Volume per atom, minimum optical phonon frequency and elastic constant C33 for a set of crystals that contain germanium

Calculations with MACE at the MACE-MPA-0 level furnish the volume per atom, minimum optical phonon frequency and elastic constant C33 of the 16 crystals that contain germanium collected in the following table.

```
crystal	structure	volume per atom (Å³)	min. optical phonon at Γ (cm⁻¹)	C33 (GPa)
Si3GeSn2C4	R3m	14.9	58.8	260.75
NiAuPd2Ge2	P-6m2	15.3	-74.5	151.73
MgSi2GeN4	I-4	11.7	69.2	172.92
GeSn2S3	P-3m1	23.4	-52.2	87.68
HfNbSiGeO8	I-4m2	11.3	134.6	391.64
Al3Ge	P6_3/mmc	17.0	55.8	72.73
Pd5Ge2	R-3m	15.8	70.5	113.02
Ge2TeSe	P4/mmm	24.9	-110.6	147.33
SiGe	P3m1	21.7	62.5	163.37
Ge2Sn2Pb3C3	P3m1	22.2	11.7	83.36
BaCu2GeO4	P-3m1	16.8	-197.1	203.34
ZnGeBi2O6	R3	12.8	83.2	115.90
ScNbGe2O8	I-4	10.4	139.9	245.44
ZrTaGe2	P4/mmm	18.9	58.8	328.82
HfNbGe2O8	I-4	10.4	140.9	284.76
In2CdGeAs4	I-42m	28.1	46.2	62.55
```

The extremes of minimum optical phonon frequency are found in HfNbGe2O8 (140.9 cm⁻¹) and BaCu2GeO4 (-197.1 cm⁻¹). There is a general tendency for the volume per atom to be smaller in those crystals whose minimum optical phonon frequency is higher. Compare SiGe with NiAuPd2Ge2: the minimum optical phonon frequency is higher for SiGe (62.5 cm⁻¹, against -74.5 cm⁻¹), whereas the volume per atom is larger (21.7 Å³, against 15.3 Å³). Negative entries in the table of phonon frequencies are to be read as imaginary frequencies. Their presence shows that the structure, as given, is not stable.